This table lists the lattice parameter c, band gap and volume per atom of 7 crystals of space group R3. All values were calculated with PBEsol+U in VASP.

```
crystal     c (Å)  band gap (eV)  volume per atom (Å³)
HfZn2SiO6  13.246            4.3                   9.6
Zn2SiSnO6  13.400            2.9                   9.7
NaTi2BiO6  13.598            2.7                  11.8
TiCdSb2S6  17.307            0.8                  22.2
MgTiSb2S6  17.125            0.7                  21.6
TiZnSb2S6  16.789            0.7                  20.8
CaTiSb2S6  17.645            0.7                  22.9
```

- In this set, CaTiSb2S6 has the largest lattice parameter c: 17.645 Å. HfZn2SiO6 lies at the other end, with 13.246 Å.
- For this set the two orders agree fully. Each crystal holds the same rank by lattice parameter c as by volume per atom.
- Now group the crystals. Take the 4 that contain sulfur. Their lattice parameter c averages 17.216 Å. For the rest, the average is 13.415 Å.